# Calculated minimum optical phonon frequency, maximum zone-centre phonon frequency without LO shift and volume per atom for crystals of space group P-3m1

For 13 crystals of space group P-3m1, I give the minimum optical phonon frequency, maximum zone-centre phonon frequency without LO shift and volume per atom below. These are calculated values, obtained with r2SCAN as implemented in the unnamed code.

| crystal | min. optical phonon at Γ (cm⁻¹) | max. phonon at Γ, no LO shift (cm⁻¹) | volume per atom (Å³) |
|---|---|---|---|
| BaSr2MgSn2O8 | −137 | 785.6 | 15.333 |
| MgBe2N2 | 329 | 812.7 | 7.572 |
| YGa2InO6 | 94 | 699.9 | 11.926 |
| NbAl5 | 27 | 372.6 | 16.554 |
| ScAlIn2O4 | 45 | 644.3 | 13.020 |
| VMoN2 | 223 | 624.4 | 9.272 |
| Nb2W | 148 | 215.2 | 17.132 |
| InBi2N3 | −152 | 444.2 | 15.409 |
| K2RhF6 | 58 | 586.2 | 14.493 |
| ScAlAg2O4 | 39 | 729.9 | 12.379 |
| BaSr2MgSi2O8 | 72 | 1013.2 | 13.112 |
| Cu2Sn3 | 57 | 167.8 | 21.082 |
| LuScAl2O6 | 107 | 824.1 | 10.810 |

- As a rule, the maximum zone-centre phonon frequency without LO shift is lower where the volume per atom is larger, with some exceptions.
- I note an exception in BaSr2MgSi2O8 and VMoN2. The volume per atom is 13.112 Å³ for BaSr2MgSi2O8 and 9.272 Å³ for VMoN2, and the maximum zone-centre phonon frequency without LO shift is 1013.2 cm⁻¹ and 624.4 cm⁻¹, so the maximum zone-centre phonon frequency without LO shift of BaSr2MgSi2O8 is higher.
- BaSr2MgSn2O8 and InBi2N3 share almost the same volume per atom, at 15.333 Å³ and 15.409 Å³, but their maximum zone-centre phonon frequency without LO shift differs, 785.6 cm⁻¹ for BaSr2MgSn2O8 and 444.2 cm⁻¹ for InBi2N3.
- The maximum zone-centre phonon frequency without LO shift is highest for BaSr2MgSi2O8 and lowest for Cu2Sn3, at 1013.2 cm⁻¹ and 167.8 cm⁻¹ respectively.

Negative entries in this table are imaginary frequencies. They show that the structure is not stable in this form. A calculation like this cannot tell me whether all of these crystals can be made. Some of them are known only on paper.